# Computed density, effective electron mass and mean nearest-neighbour distance for crystals that contain gallium

Using PBE as implemented in the unnamed plane-wave code, we obtain the density, effective electron mass and mean nearest-neighbour distance of 19 crystals that contain gallium, shown in the table.

```
crystal,density (g/cm³),electron mass (mₑ),mean nearest-neighbour distance (Å)
AlGaSbAs (I2_12_12_1),4.6,0.043,2.54
Mg5ZnAl3GaO12 (Cm),3.6,0.317,1.94
ScGaSi2O7 (C2),3.8,0.618,1.71
Ga2MoO6 (P4_2/mnm),5.7,0.618,1.94
Zn2Ga2CdO6 (R3m),5.9,0.141,2.00
CaAl2Ga2O7 (P-1),3.6,0.405,1.83
Sc6AlGa3N10 (Amm2),5.0,0.259,2.16
Al4Ga4Si3GeO20 (P1),3.8,0.402,1.74
Al2GaInAs2P2 (P3m1),4.0,0.105,2.43
Ca2Al7GaO14 (P1),3.0,0.427,1.82
AlGaSiO5 (Pc),3.7,0.402,1.73
Y3GaN4 (P-43m),4.9,0.263,2.14
AlGaAsP (R3m),3.8,0.108,2.41
Ga4InP5 (R3m),4.1,0.087,2.40
Al2GaInO6 (R3),5.5,0.286,1.93
Ga4P3N (P-4m2),4.4,0.082,2.26
ScGaIn2O6 (R3),6.1,0.281,2.04
LuGaIn2O6 (R3),7.5,0.235,2.08
AlGaIn2S6 (Cm),4.0,0.169,2.41
```

The effective electron mass separates Ga2MoO6 (0.618 mₑ) clearly from Al2GaInO6 (0.286 mₑ), even though their values of mean nearest-neighbour distance are nearly equal at 1.94 Å and 1.93 Å. The effective electron mass mostly decreases as the mean nearest-neighbour distance increases: a larger mean nearest-neighbour distance usually comes with a smaller effective electron mass. The tendency does not hold for Ga2MoO6 and Al4Ga4Si3GeO20. With a mean nearest-neighbour distance of 1.94 Å, Ga2MoO6 exceeds Al4Ga4Si3GeO20 (1.74 Å) in this respect, but its effective electron mass of 0.618 mₑ is larger than that of Al4Ga4Si3GeO20, which is 0.402 mₑ. Averaged over the 11 crystals that contain oxygen, the effective electron mass is 0.376 mₑ, compared with 0.140 mₑ for the rest.